In this section I turn to 16 crystals that contain tellurium. Their maximum atomic spin moments, as listed below, come from calculations with HSE06 that I carried out in VASP 6.6.1. I did not relax the structures with the method used for the properties but beforehand, with PBEsol. The column of mean atomic masses stands apart from the others: its values follow from the composition alone.

| crystal | structure | mean atomic mass (u) | max. spin moment of an atom (μB) |
|---|---|---|---|
| Mn2TeSe | P3m1 | 79.1 | 4.536 |
| Mn6TeSe4S | P3m1 | 67.1 | 4.530 |
| Li2Mn3Te4 | Cm | 76.6 | 4.475 |
| MnHgTeSe | P3m1 | 115.5 | 4.463 |
| MnZnTe2 | Cm | 93.9 | 4.397 |
| MnTe | Cmcm | 91.3 | 4.297 |
| Mn2Te3 | R-3c | 98.5 | 3.865 |
| Cr2Te3 | R-3 | 97.4 | 3.290 |
| FeTe | zinc blende | 91.7 | 3.251 |
| Fe2Cu2Te3S | C2 | 81.7 | 3.172 |
| CsNdTe2 | R-3m | 133.1 | 2.878 |
| KNdTe2 | R-3m | 109.6 | 2.878 |
| TlFe3Te3 | P6_3/m | 107.8 | 2.773 |
| FeTe | NiAs type | 91.7 | 2.711 |
| Cr3Ag2TeS6 | P-62m | 57.6 | 1.570 |
| ZrCuTeO6 | P4_2nm | 42.0 | 0.822 |

The mean atomic mass gives little indication of the maximum atomic spin moment here. The two do not appear to be related in any clear way. The mean maximum atomic spin moment is 4.366 μB for the 7 crystals that contain manganese and 2.594 μB for all the others. The largest maximum atomic spin moment in the table belongs to Mn2TeSe and the smallest to ZrCuTeO6. Although the mean atomic mass of MnTe (91.3 u) is close to that of FeTe (NiAs type) (91.7 u), their maximum atomic spin moments differ markedly, at 4.297 μB and 2.711 μB.

These results do not tell us which of the crystals can be made in practice. Several of them exist only as calculated structures.